Calculated band gap and mean nearest-neighbour distance of crystals of space group I-4

Consider the following 8 crystals of space group I-4. Their band gap and mean nearest-neighbour distance were calculated using VASP 6.6.1 at the revTPSS level, and the results are given in the table.

```
crystal,band gap (eV),mean nearest-neighbour distance (Å)
ZrHfSi2O8,4.405,1.743
ZrHfTi2O8,3.138,1.916
LiAgB2O4,2.521,1.682
LiAgB2S4,2.041,2.078
LiAgB2Se4,1.922,2.208
AlGaIn2P4,1.569,2.418
LiAgB2Te4,1.321,2.401
Ga4InAs5,0.415,2.476
```

Looking down the mean nearest-neighbour distance column, the values run from 1.682 Å for LiAgB2O4 up to 2.476 Å for Ga4InAs5. Crystals with a larger mean nearest-neighbour distance tend, on the whole, to have a smaller band gap. Compare ZrHfSi2O8 with LiAgB2O4: ZrHfSi2O8 has the larger mean nearest-neighbour distance, 1.743 Å as against 1.682 Å, and yet its band gap (4.405 eV) is larger than that of LiAgB2O4 (2.521 eV).